**Calculated change in volume per atom, maximum gap near the Fermi level, distance to the site's neighbours and substitution energy of point defects in crystals that contain zinc**

We calculated the change in volume per atom, maximum gap near the Fermi level, distance to the site's neighbours and substitution energy of 13 point defects in crystals that contain zinc with PBE. The calculations were run in VASP. The results are in the table.

```
crystal    crystal structure                                                             defect  change in volume (%)  max. gap near the Fermi level (eV)  mean distance to neighbours (Å)  substitution energy (eV)
ZnSe                   I-4m2  Bi-doped, −1% biaxial strain in the (001) plane, cell of 32 atoms                 1.565                               0.575                            2.645                       3.0
Zn4SeS3                 Amm2                                         Cl-doped, cell of 32 atoms                 1.752                               1.636                            2.603                       1.2
Zn6SeS5                 P3m1                                         Ga-doped, cell of 36 atoms                 1.273                               1.119                            2.501                       1.5
Cu2ZnSnS4                I-4                                         Mg-doped, cell of 32 atoms                 2.503                               0.587                            2.456                      -1.4
Zn5SeS4                  I-4                                         Al-doped, cell of 30 atoms                 1.687                               1.770                            2.311                       1.0
Mg4ZnO5                 R-3m                                         Au-doped, cell of 40 atoms                 2.725                               0.621                            2.300                       7.5
Mg5ZnO6                 P2/m                                         Sb-doped, cell of 48 atoms                 4.198                               2.292                            2.297                       5.0
ZnBe3O4                 Amm2                                          F-doped, cell of 32 atoms                 3.196                               2.854                            2.092                       1.7
ZnGeO3                   R-3                                         Mg-doped, cell of 40 atoms                -0.303                               2.250                            2.052                      -3.0
ZnBeO2                  P3m1                                         Cu-doped, cell of 36 atoms                 2.865                               1.519                            2.023                       4.4
Zn2SiSnO6                 R3                                         Al-doped, cell of 40 atoms                 0.083                               2.002                            2.003                      -1.9
Zn2GeSnO6                 R3                                         Si-doped, cell of 40 atoms                -1.442                               1.263                            1.850                      -2.5
MgZn3O4                I-42m                                         Al-doped, cell of 32 atoms                -0.169                               1.266                            1.815                      -2.7
```

The highest substitution energy belongs to Au-doped Mg4ZnO5, with 7.5 eV. The lowest substitution energy belongs to Mg-doped ZnGeO3, with -3.0 eV. There is a trend in the table. Crystals with a larger change in volume per atom tend to have a higher substitution energy. The trend does not hold for Mg-doped Cu2ZnSnS4 and Bi-doped ZnSe. Mg-doped Cu2ZnSnS4 has a change in volume per atom of 2.503 % and Bi-doped ZnSe one of 1.565 %. Still, the substitution energy of Mg-doped Cu2ZnSnS4 is lower: -1.4 eV against 3.0 eV. The 3 crystals that contain tin have a mean substitution energy of -1.9 eV. For the rest, the mean is 2.0 eV. Each defect is neutral. Its energy is for atoms taken from or given to the pure elements.